Table of formation energy, density and mean nearest-neighbour distance for crystals of space group Immm

For this exercise we computed the formation energy, density and mean nearest-neighbour distance of 6 crystals of space group Immm with PET-OMat-S, using UPET, and collected the results in the following table. The mean atomic mass is included for comparison. It follows from the formula rather than from any calculation.

```
crystal    formation energy (eV/atom)  density (g/cm³)  mean nearest-neighbour distance (Å)  mean atomic mass (u)
Na4AgCl5                       -1.678            2.739                                 2.83                 37.71
Al3CoPtRh                      -0.862            9.080                                 2.54                 72.98
Sc3FeC4                        -0.495            4.426                                 1.87                 29.84
Zn3Se2S                        -0.427            5.771                                 2.60                 64.36
AlMo3                          -0.097            8.410                                 2.67                 78.71
Ga4Mo                           0.101            7.075                                 2.48                 74.97
```

The formation energy is highest for Ga4Mo, at 0.101 eV/atom, and lowest for Na4AgCl5, at -1.678 eV/atom. There is a general tendency in the table for the mean atomic mass to increase as the formation energy increases. You can see an exception in Sc3FeC4 and Na4AgCl5: Sc3FeC4 has the higher formation energy of the two, -0.495 eV/atom compared with -1.678 eV/atom, and still its mean atomic mass (29.84 u) is lower than that of Na4AgCl5 (37.71 u).